The work function and surface energy of films that contain nickel

The table below gives the work function and surface energy of 17 films that contain nickel. All values come from r2SCAN calculations carried out in the unnamed plane-wave code.

| crystal | crystal structure | film | work function (eV) | surface energy (J/m²) |
|---|---|---|---|---|
| CoNiAs2(11-20) | P-3m1 | 5.4 Å | 5.03 | 1.316 |
| NiPtSi2(010) | Pmn2_1 | 10.8 Å | 4.94 | 1.911 |
| Ni2SbAs(11-20) | P-6m2 | 7.5 Å | 4.87 | 0.993 |
| Ni4Mo(100) | I4/m | 5.7 Å | 4.86 | 3.120 |
| NiCu2(110) | fluorite | 11.3 Å | 4.76 | 1.469 |
| NbNi4P2(001) | P4_2/mnm | 3.5 Å | 4.73 | 2.112 |
| NiCuAgSn(110) | F-43m | 6.7 Å | 4.62 | 1.049 |
| NiSi2(111) | fluorite | 9.3 Å | 4.59 | 1.128 |
| Ni3Sn3Bi(010) | Cm | 4.1 Å | 4.40 | 0.900 |
| Ni2B(100) | I4/mcm | 9.9 Å | 4.39 | 2.975 |
| NiW(110) | P4/mmm | 11.2 Å | 4.39 | 2.975 |
| NiIrSn4(101) | P4/mmm | 14.5 Å | 4.38 | 0.725 |
| MnNi3(311) | Cu3Au type | 5.3 Å | 4.31 | 2.532 |
| YNi2B2C(100) | I4/mmm | 3.5 Å | 4.26 | 2.303 |
| CoNiSi2(010) | Pmc2_1 | 17.2 Å | 4.17 | 3.254 |
| ThNi2P2(100) | P4/nmm | 10.2 Å | 3.99 | 1.262 |
| ThNi(100) | Pnma | 6.9 Å | 2.61 | 1.502 |

The surface energy does not follow the work function in any evident way here. The work function spans a range from 2.61 eV for ThNi(100) to 5.03 eV for CoNiAs2(11-20). A near match in work function between NiW(110) (4.39 eV) and NiIrSn4(101) (4.38 eV) does not carry over to the surface energy, which is 2.975 J/m² for the one and 0.725 J/m² for the other.